The table lists the cohesive energy and band gap of 6 crystals that contain sulfur, all calculated with r2SCAN in the unnamed plane-wave code.

```
crystal	structure	cohesive energy (eV/atom)	band gap (eV)
CdS	Fm-3m	2.74	0.8
ZnS	P6_3mc	3.19	2.7
SnSeS	P3m1	3.36	1.3
MoSeS	P-3m1	4.55	1.1
TiSeS	P3m1	4.79	0.0
WSeS	P-3m1	5.23	1.2
```

No clear connection between the cohesive energy and the band gap appears among these crystals. WSeS has the highest cohesive energy in the table, 5.23 eV/atom, and CdS has the lowest, at 2.74 eV/atom.